# Calculated volume per atom, density and formation energy for crystals that contain tantalum

The table lists the volume per atom, density and formation energy of 15 crystals that contain tantalum, calculated with PBEsol in VASP. The mean atomic mass does not come from the calculations. It follows from the formula.

| crystal | volume per atom (Å³) | density (g/cm³) | formation energy (eV/atom) | mean atomic mass (u) |
|---|---|---|---|---|
| LaYTaNbO8 (P2) | 12.801 | 6.81 | -3.3071 | 52.47 |
| LuTaO4 (Imm2) | 12.823 | 9.06 | -3.1927 | 69.99 |
| SrCaTa2O6 (Amm2) | 12.091 | 8.04 | -2.8930 | 58.56 |
| TaNbB2O8 (Pmma) | 8.842 | 6.63 | -2.7737 | 35.29 |
| KLiTaNbO6 (C2) | 13.727 | 5.03 | -2.6484 | 41.59 |
| Ta4GaSe8 (F-43m) | 21.270 | 8.56 | -0.7695 | 109.64 |
| ZrTa2PbSe8 (Cm) | 27.986 | 6.39 | -0.6049 | 107.67 |
| Ta2GaC (P6_3/mmc) | 14.003 | 13.15 | -0.5804 | 110.91 |
| ZrTi2TaSi4 (Pmm2) | 15.333 | 6.50 | -0.5261 | 60.03 |
| TiTaZnSi (Fmmm) | 14.805 | 9.04 | -0.3168 | 80.57 |
| TiTaNb2Re4 (P2_1/m) | 15.578 | 15.45 | -0.2220 | 144.93 |
| TaZn3 (Cu3Au type) | 14.493 | 10.80 | -0.0807 | 94.27 |
| TaW5 (Cmmm) | 15.982 | 19.05 | -0.0411 | 183.36 |
| TaGaCu2 (Heusler) | 13.678 | 11.46 | 0.0854 | 94.44 |
| SrTaSi2Sn2 (Amm2) | 22.455 | 6.93 | 0.1602 | 93.69 |

The volume per atom peaks at 27.986 Å³ for ZrTa2PbSe8 and bottoms out at 8.842 Å³ for TaNbB2O8. The table shows a tendency for the volume per atom to increase with the mean atomic mass. Compare Ta2GaC with SrTaSi2Sn2: Ta2GaC has the higher mean atomic mass (110.91 u versus 93.69 u) but the smaller volume per atom (14.003 Å³ versus 22.455 Å³). Such calculations leave open whether all these crystals can be made, and several of them exist only as calculated structures.